The values of ionisation energy, minimum direct gap and electron affinity shown here for 11 films with (11-20) faces that contain oxygen come from HSE06 calculations carried out in VASP 6.6.1. Structures were not relaxed in these runs but taken from a prior relaxation with r2SCAN.

| crystal | crystal structure | film | ionisation energy (eV) | minimum direct gap (eV) | electron affinity (eV) |
|---|---|---|---|---|---|
| NaBiO3(11-20) | R-3 | 11.2 Å | 8.16 | 2.4 | 5.8 |
| CaSb2O6(11-20) | P-31m | 8.0 Å | 8.31 | 3.4 | 4.9 |
| ZnCdO2(11-20) | R3m | 6.9 Å | 6.63 | 2.2 | 4.4 |
| Al3GaO6(11-20) | R-3 | 7.3 Å | 8.93 | 5.0 | 4.0 |
| MgZnO2(11-20) | R3m | 4.9 Å | 6.53 | 3.8 | 2.9 |
| LiTaO2(11-20) | P6_3/mmc | 4.3 Å | 3.23 | 0.3 | 2.9 |
| MgO(11-20) | wurtzite | 8.3 Å | 6.66 | 4.6 | 2.1 |
| KBrO3(11-20) | R3m | 14.8 Å | 7.43 | 5.5 | 2.0 |
| LaCuO2(11-20) | R-3m | 3.8 Å | 5.05 | 3.7 | 1.4 |
| LaLuO3(11-20) | P3m1 | 5.6 Å | 4.92 | 4.0 | 1.3 |
| BaSrO2(11-20) | P-6m2 | 9.1 Å | 2.91 | 1.7 | 1.2 |

NaBiO3(11-20) has the largest electron affinity in the table, at 5.8 eV, while BaSrO2(11-20) has the smallest electron affinity, at 1.2 eV. A larger electron affinity tends to go with a higher ionisation energy, although not in every case. This does not hold for MgZnO2(11-20) and KBrO3(11-20). The electron affinity of MgZnO2(11-20) is larger (2.9 eV against 2.0 eV), but its ionisation energy of 6.53 eV is lower than the 7.43 eV of KBrO3(11-20). Another counter-example: although NaBiO3(11-20) has a larger electron affinity than Al3GaO6(11-20) (5.8 eV and 4.0 eV respectively), its ionisation energy is lower, at 8.16 eV compared with 8.93 eV.